**Computed maximum zone-centre phonon frequency without LO shift, volume per atom and minimum optical phonon frequency for crystals of space group Pmm2**

Listed below are 8 crystals of space group Pmm2 together with their maximum zone-centre phonon frequency without LO shift, volume per atom and minimum optical phonon frequency. These values were obtained from calculations with r2SCAN performed in VASP 6.6.1.

```
crystal      max. phonon at Γ, no LO shift (cm⁻¹)  volume per atom (Å³)  min. optical phonon at Γ (cm⁻¹)
SrPbPBr                                     283.4                 41.94                            -26.5
In3BAs2P2                                   584.7                 22.88                             37.1
Al2In2Sb3As                                 329.2                 30.44                             43.2
InBSbP                                      755.0                 21.49                             57.7
AlInSbAs                                    329.4                 28.73                             63.2
YZrHf2                                      174.4                 24.58                             74.0
TaNb3As2P2                                  378.3                 16.70                             77.4
Si7C                                        700.3                 17.27                            139.4
```

In most cases, a larger volume per atom was accompanied by a lower minimum optical phonon frequency. A comparison of AlInSbAs and In3BAs2P2 gave a contrary result: AlInSbAs had a larger volume per atom (28.73 Å³, against 22.88 Å³ for In3BAs2P2), but its minimum optical phonon frequency was higher (63.2 cm⁻¹, against 37.1 cm⁻¹). The volume per atom was largest for SrPbPBr, at 41.94 Å³, and smallest for TaNb3As2P2, at 16.70 Å³. Negative entries in the phonon frequency table represented imaginary frequencies. Their presence showed that the structure was unstable in this form.